Band gaps for a set of crystals that contain oxygen

For this exercise I calculated the band gaps of 13 crystals that contain oxygen with PBE, running CP2K, and collected the results in the table below. The crystal structures come from an earlier relaxation with PBEsol. Unlike the other columns, the mean atomic mass needs no calculation beyond the formula. As is usual for PBE, the calculated band gaps tend to be smaller than the measured ones.

```
crystal     structure  mean atomic mass (u)  band gap (eV)
SrMg2CO          P3m1                  32.8          0.000
BaCaHfSnO6      F-43m                  57.1          3.942
HfTi2GeO8        Pmmm                  39.6          1.222
CsRu2O6         Fd-3m                  47.9          0.000
ZrCo2PbO6      P4/mmm                  51.2          0.000
ZrSiGe2O8        P2/m                  32.7          1.529
TiSnO4          I-4m2                  38.4          2.312
BaTi3O6           R32                  37.7          0.000
BaFe2SnO6          R3                  46.4          0.667
RuO2           rutile                  44.4          0.000
Ta2O5            Pmm2                  63.1          2.036
CrGaO3            R32                  33.9          2.047
CdO            P6_3mc                  64.2          0.000
```

Sorting the table by band gap does not bring the mean atomic mass values into any recognizable order. A mean band gap of 2.307 eV holds for the 3 crystals that contain tin, and one of 0.683 eV for all others.